The table lists 6 crystals of space group Pmmn with their volume per atom, lattice parameter c, Drude plasma energy and lattice parameter b, all calculated with PBE in VASP.

| crystal | volume per atom (Å³) | c (Å) | Drude plasma energy (eV) | b (Å) |
|---|---|---|---|---|
| AgPd | 16.4 | 5.7037 | 5.4 | 4.05 |
| PdRh | 14.7 | 5.5252 | 5.5 | 3.85 |
| RuC2 | 9.8 | 5.4284 | 4.8 | 4.27 |
| NiIr | 12.8 | 5.1444 | 5.3 | 3.71 |
| Al2Ru | 16.8 | 4.1745 | 5.8 | 5.82 |
| RuB2 | 9.0 | 4.0500 | 3.5 | 4.65 |

The highest Drude plasma energy in the set belongs to Al2Ru at 5.8 eV, the lowest to RuB2 at 3.5 eV. On the whole, the volume per atom rises with the Drude plasma energy: where the Drude plasma energy is higher, the volume per atom tends to be larger too. One case against the tendency: PdRh has a Drude plasma energy of 5.5 eV and AgPd one of 5.4 eV, but the volume per atom of PdRh (14.7 Å³) is smaller than that of AgPd (16.4 Å³).

Measured volumes are usually a little smaller than those from PBE, so the calculated densities are a little low.